### Computed band gap, ionisation energy and electron affinity of films that contain oxygen

All values in the table below are results of calculations with PBE+D3 in Quantum ESPRESSO. They give the band gap, ionisation energy and electron affinity of 8 films that contain oxygen. The geometries on which these values rest were obtained by relaxation with PBE.

| crystal | crystal structure | film | band gap (eV) | ionisation energy (eV) | electron affinity (eV) |
|---|---|---|---|---|---|
| SiO2(0001) | P3_221 | 7.4 Å | 3.47 | 8.4 | 4.977 |
| SiGeO4(010) | Cmmm | 9.3 Å | 1.84 | 7.5 | 5.687 |
| GeO2(001) | P4_2/mnm | 4.4 Å | 0.60 | 6.9 | 6.340 |
| Lu2O3(0001) | P-3m1 | 17.3 Å | 3.96 | 6.6 | 2.626 |
| MgZn2O3(010) | Imm2 | 19.6 Å | 1.53 | 6.1 | 4.581 |
| ZnO(10-10) | wurtzite | 11.4 Å | 0.93 | 5.8 | 4.905 |
| MgZnO2(10-10) | R-3m | 5.3 Å | 1.08 | 4.9 | 3.776 |
| NaBiO2(001) | C2/c | 9.6 Å | 1.93 | 4.5 | 2.615 |

The electron affinity and the ionisation energy tend to rise together across the table. The tendency does not hold for GeO2(001) and SiO2(0001). With an electron affinity of 6.340 eV, GeO2(001) exceeds SiO2(0001) (4.977 eV), but the ionisation energy of GeO2(001), 6.9 eV, is lower than that of SiO2(0001), 8.4 eV.